Listed here are 6 crystals that contain titanium together with their Poisson's ratio and band gap, each obtained from a PBE+D3(BJ) calculation in GPAW.

```
crystal,structure,Poisson's ratio,band gap (eV)
ZrTiS6,Pm,0.2505,0.56
TiSnF8,Cmmm,0.1780,3.66
Ti2BrN2Cl,Pmm2,0.2058,0.60
TiS2,Fd-3m,0.2483,0.00
TiSnSe4,P3m1,0.2680,0.00
TiSnS4,P-3m1,0.2331,0.26
```

In general, the band gap tends to be smaller where the Poisson's ratio is higher, though not in every case. Not every pair follows the pattern. For ZrTiS6 and TiS2, the Poisson's ratios are 0.2505 and 0.2483, so ZrTiS6 has the higher Poisson's ratio, yet the band gaps are 0.56 eV and 0.00 eV, and the band gap of ZrTiS6 is the larger one.